**Results for point defects in crystals that contain antimony: outward shift of the neighbours and defect formation energy**

Below are outward shift of the neighbours and defect formation energy for 8 point defects in crystals that contain antimony. These are calculated values, obtained with PBEsol in VASP.

| crystal | crystal structure | defect | mean outward shift of neighbours (Å) | defect formation energy (eV) |
|---|---|---|---|---|
| Sb4Te5Se | C2/m | Se-on-Te antisite (site 1 of 3), cell of 30 atoms | 0.0 | −0.13 |
| Pt7Sb | Fm-3m | Pt-on-Sb antisite, cell of 32 atoms | 0.0 | 0.33 |
| TlSbPBr | R3m | Sb vacancy, cell of 27 atoms | 0.1 | 1.57 |
| AlInSbP | Pmm2 | P-on-In antisite, cell of 32 atoms | −0.1 | 1.60 |
| BiSbTe3 | – | Te vacancy (next to 3 Bi and 3 Sb), sheet, cell of 19 atoms | −0.1 | 1.78 |
| Al4InSb5 | R3m | Al vacancy (site 4 of 4), cell of 29 atoms | −0.5 | 1.83 |
| SrHfNi2Sb2 | R3m | Ni-on-Hf antisite, cell of 24 atoms | −0.2 | 2.82 |
| Ga5SbAsP3 | R3m | P vacancy (site 3 of 3), cell of 29 atoms | −0.4 | 2.97 |

The outward shift of the neighbours and the defect formation energy tend to move in opposite directions in this table. The tendency does not hold for the Sb vacancy in TlSbPBr and the Se-on-Te antisite in Sb4Te5Se. Here the Sb vacancy in TlSbPBr has the larger outward shift of the neighbours, 0.1 Å against 0.0 Å, but a higher defect formation energy, 1.57 eV against −0.13 eV. The largest outward shift of the neighbours is found for the Sb vacancy in TlSbPBr, with 0.1 Å. The smallest is found for the Al vacancy in Al4InSb5, with −0.5 Å.

The defects are neutral. Their energies are for atoms exchanged with the pure elements.